This table holds the band gap and surface energy for 19 films with (11-20) faces. None of it is measured: the numbers were computed with PBEsol, using VASP.

```
crystal	crystal structure	film	band gap (eV)	surface energy (J/m²)
MgZn3Se2S2(11-20)	P3m1	3.9 Å	3.01	0.35
LiAgCl2(11-20)	R3m	6.0 Å	2.89	0.14
MgCd2Te2Se(11-20)	P3m1	8.9 Å	1.74	0.29
Mg2ZnCdO4(11-20)	P3m1	8.3 Å	1.59	1.06
AlAs(11-20)	wurtzite	10.0 Å	1.49	0.74
HgCdTe2(11-20)	P3m1	6.9 Å	1.43	0.20
Cd2HgSeS2(11-20)	P3m1	6.3 Å	1.32	0.36
MgGeAsP(11-20)	R3m	4.0 Å	1.26	0.33
CaScTlN2(11-20)	R3m	5.1 Å	1.17	1.44
MgSnSb2(11-20)	R3m	4.6 Å	0.84	0.38
AlIn2Sb2P(11-20)	P3m1	6.5 Å	0.38	0.43
Li2CdGe2Sn(11-20)	R3m	4.5 Å	0.18	0.56
CoRh(11-20)	R-3m	3.9 Å	0.00	2.67
TiVCN(11-20)	R3m	7.4 Å	0.00	3.13
TaSnS2(11-20)	P6_3/mmc	6.6 Å	0.00	1.20
V2PC(11-20)	P6_3/mmc	7.6 Å	0.00	2.89
ZrAs(11-20)	P6_3/mmc	9.5 Å	0.00	1.64
PdPtTe2(11-20)	R3m	8.0 Å	0.00	0.80
Si3Ge3C2(11-20)	P3m1	6.7 Å	0.00	0.70
```

The 3 crystals that contain selenium have a mean band gap of 2.02 eV. The others average 0.70 eV. Where the band gap is larger, the surface energy is usually lower. Take Mg2ZnCdO4(11-20) (band gap 1.59 eV, surface energy 1.06 J/m²) and MgSnSb2(11-20) (band gap 0.84 eV, surface energy 0.38 J/m²). The first has the larger band gap, but its surface energy is higher, which goes against the trend.